For 19 point defects in crystals that contain zinc, the table gives the distance to the site's neighbours and change in volume per atom that PBEsol calculations in the unnamed plane-wave code yield.

| crystal | crystal structure | defect | mean distance to neighbours (Å) | change in volume (%) |
|---|---|---|---|---|
| Mg2ZnCdSe4 | I-42m | As-doped, cell of 32 atoms | 2.55 | 0.09 |
| ZnAgPt2 | Pmmm | In-doped, +1% biaxial strain in the (100) plane, cell of 32 atoms | 2.82 | 0.51 |
| MgZnGeSnO6 | R3 | Cd-doped, cell of 40 atoms | 2.14 | 2.07 |
| Zn3Cd3TeSe5 | P3m1 | I-doped, cell of 36 atoms | 2.93 | 3.06 |
| Zn2CuAs2O8 | P-1 | 6.25% N | 1.79 | 0.19 |
| ZnS | P6_3mc | 6.25% In | 2.56 | 2.84 |
| ScZnAlO4 | R3m | Li-doped, −3% biaxial strain in the (0001) plane, cell of 28 atoms | 1.95 | −0.45 |
| MgZnSn2O6 | R3 | Cu-doped, cell of 40 atoms | 2.06 | −0.15 |
| ZnIn2Se4 | I-4 | 10% Cd, +0.75% biaxial strain in the (001) plane | 2.63 | −0.60 |
| MgZnCdTe3 | P3m1 | Sb-doped, cell of 36 atoms | 2.74 | −0.33 |
| ZnCoPt2O4 | P2/m | N-doped, cell of 32 atoms | 1.93 | 0.01 |
| ZnCd3SeS3 | Ima2 | Al-doped, cell of 32 atoms | 2.33 | 1.17 |
| ZnCdO2 | R-3m | Au-doped, cell of 28 atoms | 2.37 | 1.03 |
| ZnSe | wurtzite | Pt-doped, cell of 36 atoms | 2.47 | 0.11 |
| Zn2Cd5Se6S | R3m | 20% Li | 2.56 | −2.37 |
| MgZn6CdO8 | Cm | N-doped, cell of 32 atoms | 1.98 | 0.02 |
| Mg2Zn2Hg3Te7 | Cm | 7.14% Sb | 2.70 | −0.33 |
| ZnGeO3 | R3c | Se-doped, cell of 40 atoms | 2.28 | 5.06 |
| ZnCu2GeS4 | Pmn2_1 | 12.5% Ga | 2.31 | 0.60 |

The distance to the site's neighbours does not follow the change in volume per atom in any clear way here. The mean change in volume per atom is 2.58 % among the 3 crystals that contain germanium, compared with 0.30 % among the others. The smallest change in volume per atom belongs to Zn2Cd5Se6S with 20% Li (−2.37 %), the largest change in volume per atom to Se-doped ZnGeO3 (5.06 %).